The table below gives density of states near the Fermi level, change in volume per atom and distance to the site's neighbours for 6 point defects in crystals that contain bismuth, all calculated with LDA using CP2K 2026.2.

```
crystal     crystal structure                      defect  DOS within 0.4 eV of the Fermi level (states/eV per atom)  change in volume (%)  mean distance to neighbours (Å)
GaGe2BiTe5               P3m1                       5% Br                                                        0.4                  0.43                            3.126
Ga2InBi2Sb               P3m1  Si-doped, cell of 24 atoms                                                        0.1                  0.58                            2.716
Bi2Se                   P-3m1  Te-doped, cell of 36 atoms                                                        0.6                  1.03                            3.197
Bi3Se4                   R-3m   S-doped, cell of 28 atoms                                                        0.4                 -0.69                            2.983
La4Bi3                  I-43d   Y-doped, cell of 28 atoms                                                        0.9                 -0.98                            3.432
InBi              zinc blende  Sn-doped, cell of 32 atoms                                                        0.2                  0.70                            2.904
```

I see a general tendency for a higher density of states near the Fermi level to go with a larger distance to the site's neighbours. The highest density of states near the Fermi level in the table belongs to Y-doped La4Bi3 (0.9 states/eV per atom), the lowest to Si-doped Ga2InBi2Sb (0.1 states/eV per atom).